Calculated defect formation energy and density of states near the Fermi level of platinum vacancies

The table lists the defect formation energy and density of states near the Fermi level of 13 platinum vacancies, as calculated with r2SCAN in GPAW 26.7.0.

```
crystal     crystal structure                                      defect  defect formation energy (eV)  DOS within 0.4 eV of the Fermi level (states/eV per atom)
AlPt                    P2_13                Pt vacancy, cell of 31 atoms                        -0.031                                                       0.23
PdPtSi2                P2_1/m                Pt vacancy, cell of 31 atoms                         2.296                                                       0.25
Al3NiCuPt                P4mm                Pt vacancy, cell of 23 atoms                         1.402                                                       0.27
Pd2Pt2SiGe               Pmmm                Pt vacancy, cell of 23 atoms                         1.467                                                       0.33
MnPtSb           half-Heusler                Pt vacancy, cell of 23 atoms                         1.995                                                       0.33
LiMg2Pt               Heusler                Pt vacancy, cell of 31 atoms                         3.045                                                       0.34
PdPtSi                  I-4m2                Pt vacancy, cell of 23 atoms                         2.086                                                       0.39
Cu2Pt                  I4/mmm                Pt vacancy, cell of 26 atoms                         1.524                                                       0.42
TiPt3Si4                   Pm  Pt vacancy (site 1 of 3), cell of 31 atoms                         1.960                                                       0.43
ZrPtSi2                Pmc2_1                Pt vacancy, cell of 31 atoms                         2.361                                                       0.45
SrPt2             cubic Laves                Pt vacancy, cell of 23 atoms                         2.092                                                       0.49
CuPt                     R-3m                Pt vacancy, cell of 31 atoms                         1.826                                                       0.50
Pt                        fcc                Pt vacancy, cell of 26 atoms                         0.626                                                       1.39
```

The lowest defect formation energy was calculated for the Pt vacancy in AlPt and the highest for the Pt vacancy in LiMg2Pt, with values of -0.031 eV and 3.045 eV respectively. The density of states near the Fermi level does not follow the defect formation energy in any clear way here.